## Data set on crystals of space group I2_12_12_1 that contain arsenic, with density, lattice parameter b and lattice parameter a

This entry records density, lattice parameter b and lattice parameter a of 9 crystals of space group I2_12_12_1 that contain arsenic. The values were calculated with r2SCAN, using VASP.

```
crystal   density (g/cm³)   b (Å)   a (Å)
ZnPbSbAs              6.5  6.1654  6.1642
HgSiSbAs              6.5  6.1859  6.0839
ZnSnSbAs              5.6  6.0933  6.0843
CdSnAsP               5.2  6.0625  6.0011
CdGeAsP               5.1  5.9074  5.8264
ZnGeAsP               4.8  5.5740  5.5352
MgGeSbAs              4.4  6.2508  6.1148
MgGeAsP               3.6  5.8919  5.8109
CaSiAsP               3.2  6.7204  6.6838
```

In lattice parameter a, the table spanned 5.5352 Å (ZnGeAsP) to 6.6838 Å (CaSiAsP). Where the lattice parameter b was larger, the lattice parameter a was mostly larger too. The comparison of HgSiSbAs with ZnPbSbAs ran the other way. With 6.1859 Å against 6.1654 Å, HgSiSbAs had the larger lattice parameter b, yet its lattice parameter a of 6.0839 Å was smaller than the 6.1642 Å of ZnPbSbAs. Of the crystals listed, 4 contain germanium. Their mean lattice parameter a was 5.8218 Å, that of the others 6.2035 Å.